## Computed bulk modulus and longitudinal speed of sound for crystals of space group I-4m2 that contain oxygen

All entries in the table come from PBEsol calculations in the unnamed plane-wave code and give the bulk modulus and longitudinal speed of sound of 12 crystals of space group I-4m2 that contain oxygen.

| crystal | bulk modulus (GPa) | longitudinal speed of sound (km/s) |
|---|---|---|
| TiSiO4 | 218 | 9.4 |
| Ti2SiGeO8 | 228 | 8.8 |
| LuTaSi2O8 | 222 | 7.2 |
| ZrHfGe2O8 | 209 | 7.1 |
| Hf2TiSiO8 | 217 | 6.9 |
| NbGaO4 | 180 | 6.9 |
| VWO4 | 211 | 6.8 |
| TiWO4 | 195 | 6.8 |
| LuScV2O8 | 152 | 6.6 |
| LuScAs2O8 | 149 | 6.5 |
| MgZn4O5 | 139 | 6.1 |
| ZrHfO4 | 187 | 6.1 |

Crystals with a higher bulk modulus tend to have a higher longitudinal speed of sound as well. Compared with NbGaO4, VWO4 has a higher bulk modulus (211 GPa versus 180 GPa) and yet a lower longitudinal speed of sound (6.8 km/s versus 6.9 km/s). The highest bulk modulus in the table belongs to Ti2SiGeO8 (228 GPa), the lowest bulk modulus to MgZn4O5 (139 GPa). For TiSiO4 and Hf2TiSiO8, the bulk modulus is almost the same, 218 GPa and 217 GPa, whereas the longitudinal speed of sound is clearly different, 9.4 km/s and 6.9 km/s.